Computed elastic constant C33, elastic constant C12 and elastic constant C13 for a set of crystals of space group P3m1

For 17 crystals of space group P3m1, the elastic constant C33, elastic constant C12 and elastic constant C13 listed here were calculated with PBEsol, using ABINIT.

| crystal | C33 (GPa) | C12 (GPa) | C13 (GPa) |
|---|---|---|---|
| ZnBeTeSe | 132.77 | 43.3 | 32 |
| Zn3CdSeS3 | 129.95 | 51.3 | 44 |
| YScInN3 | 342.81 | 111.6 | 97 |
| Zn2HgTeS2 | 110.70 | 46.1 | 42 |
| MgZn2TeS2 | 105.34 | 41.1 | 36 |
| GaBP2 | 308.90 | 51.9 | 41 |
| Zn3HgSe2S2 | 122.62 | 51.4 | 44 |
| ScInN2 | 111.94 | 129.5 | 115 |
| Al2BAs2P | 204.63 | 47.9 | 47 |
| In6SbP5 | 118.61 | 45.7 | 34 |
| B2PN | 664.72 | 90.2 | 61 |
| Al3As2P | 149.54 | 49.0 | 40 |
| AlGaInN3 | 358.73 | 105.5 | 87 |
| MgZnSe2 | 95.94 | 43.0 | 37 |
| Ga6SbP5 | 162.88 | 50.0 | 38 |
| YScN2 | 198.55 | 149.6 | 97 |
| YGaN2 | 178.56 | 91.7 | 106 |

Broadly, the elastic constant C12 and the elastic constant C13 move in the same direction: the higher the one, the higher the other, with some exceptions. For GaBP2, the elastic constant C12 of 51.9 GPa exceeds the 47.9 GPa of Al2BAs2P, yet its elastic constant C13 is lower, 41 GPa against 47 GPa, contrary to the trend. Ga6SbP5 and Zn2HgTeS2 likewise run against the tendency, since Ga6SbP5 combines a higher elastic constant C12 (50.0 GPa versus 46.1 GPa for Zn2HgTeS2) with an elastic constant C13 of 38 GPa, which is lower than the 42 GPa found for Zn2HgTeS2. At the top of the range in elastic constant C13 stands ScInN2 with 115 GPa, while ZnBeTeSe, with 32 GPa, sits at the bottom.